**Band gaps, crystals that contain tin**

Listed below are 7 crystals that contain tin. Their band gaps were calculated in VASP with r2SCAN+rVV10. Before these calculations, all structures were relaxed with PBE+D3(BJ). Mean atomic mass follows from the formula, not from the calculations.

```
crystal      structure  mean atomic mass (u)  band gap (eV)
Pt3Sn2Se8S2      P-3m1                101.24           0.00
Sn3TeSeS4         P3m1                 76.77           0.00
SnTeS             P3m1                 92.79           0.00
Sn3PbO4           Amm2                 78.42           0.34
ZrSnSeS3          P3m1                 64.18           0.72
ZnCdSn2O4         I4mm                 59.90           0.99
ZnSnS2              Cm                 62.05           1.39
```

Mean atomic mass tends to fall as band gap rises in this table. For Sn3PbO4 the band gap is larger than for Sn3TeSeS4 (0.34 eV, 0.00 eV), but the mean atomic mass is higher (78.42 u, 76.77 u).